Crystals of two elements, net spin moment per atom, degree of spin polarisation near the Fermi level and Fermi velocity

The net spin moment per atom, degree of spin polarisation near the Fermi level and Fermi velocity in this table come from SCAN calculations in VASP and cover 11 crystals of two elements. The crystal structures were relaxed with PBEsol before these calculations. Mean atomic masses are not from the calculations but from the formulas.

```
crystal  structure  net moment per atom (μB)  degree of spin polarisation (%)  mean Fermi velocity (×10⁵ m/s)  mean atomic mass (u)
CoRu3        P-6m2                     0.377                            17.12                           5.077                    91
CoNi     CsCl type                     1.284                            66.73                           4.108                    59
CoPd     CsCl type                     1.162                            74.15                           4.468                    83
FeNi       WC type                     1.726                            62.50                           3.964                    57
Ni3Pt         R-3m                     0.653                            73.31                           3.352                    93
VSe       wurtzite                     1.500                            99.99                           3.615                    65
FeSe     NiAs type                     1.252                            39.51                           3.735                    67
CoPt          R-3m                     1.072                            60.59                           4.628                   127
FeAu          R-3m                     1.540                            65.10                           4.279                   126
NiPt          R-3m                     0.583                            13.59                           7.509                   127
FePd3         Pmmm                     1.039                            54.05                           4.726                    94
```

Sorting by Fermi velocity puts the crystals roughly, but not exactly, in order of falling degree of spin polarisation near the Fermi level. One exception is CoPd: its Fermi velocity is higher than that of FeSe (4.468 ×10⁵ m/s against 3.735 ×10⁵ m/s), yet its degree of spin polarisation near the Fermi level is higher (74.15 % against 39.51 %). Of all entries, VSe has the highest degree of spin polarisation near the Fermi level, at 99.99 %, and NiPt has the lowest, at 13.59 %.